Minimum direct gap and formation energy of crystals that contain boron

The table below lists the minimum direct gap and formation energy of 10 crystals that contain boron, calculated with LDA in CP2K 2026.2.

```
crystal   structure  minimum direct gap (eV)  formation energy (eV/atom)
B8SbN7         Fmm2                    1.456                       -0.62
B2PN           P3m1                    1.238                       -0.48
GaInBN3        Imm2                    1.196                       -0.44
AlB3P2N2       P3m1                    1.272                       -0.35
B6AsP2N3       P31m                    0.326                       -0.34
GaB2P3         Imm2                    0.648                       -0.32
InBN2          P3m1                    0.928                       -0.16
GaB3P2N2       P3m1                    0.759                        0.04
AlB3P4         Imm2                    0.838                        0.23
BSbN2         P-3m1                    2.202                        0.33
```

In the table, BSbN2 has the largest minimum direct gap and B6AsP2N3 the smallest, with values of 2.202 eV and 0.326 eV respectively. Within this set of crystals, the formation energy and the minimum direct gap vary without any clear connection between them. Splitting the table into the 6 crystals that contain phosphorus and those that do not, we find mean values of the minimum direct gap of 0.847 eV and 1.446 eV respectively.

Whether all of these crystals can be made is not something calculations of this kind reveal, and some exist only on paper.